### Table: volume per atom, band gap and density of states near the Fermi level for crystals that contain nitrogen

The table below lists the volume per atom, band gap and density of states near the Fermi level of 6 crystals that contain nitrogen, which I calculated with r2SCAN+SOC in VASP 6.6.1. The mean atomic mass in the table is not a result of the calculations. It follows directly from the formula.

```
crystal,structure,volume per atom (Å³),band gap (eV),mean atomic mass (u),DOS within 0.2 eV of the Fermi level (states/eV per atom)
HfMoN2,P-6m2,10.7,0.00,76,0.6
ZrN,rock salt,12.1,0.00,53,0.3
TiN,rock salt,9.5,0.00,31,0.4
ZrMoN2,P-6m2,11.0,0.00,54,0.4
HfN,rock salt,11.5,0.00,96,0.3
HfTi4CN4,R3m,10.1,0.00,44,0.4
```

On the whole, crystals with a larger volume per atom have a lower density of states near the Fermi level, though the rule is not strict. Not every pair fits. For HfMoN2 and TiN the volume per atom is 10.7 Å³ and 9.5 Å³, the density of states near the Fermi level 0.6 states/eV per atom and 0.4 states/eV per atom, so HfMoN2 has the higher density of states near the Fermi level in spite of its larger volume per atom. Along TiN 9.5 Å³, ZrN 12.1 Å³, HfN 11.5 Å³, as the changing element moves down its group, the volume per atom shows no steady rise or fall. At one end of the range in volume per atom stands ZrN with 12.1 Å³, at the other TiN with 9.5 Å³.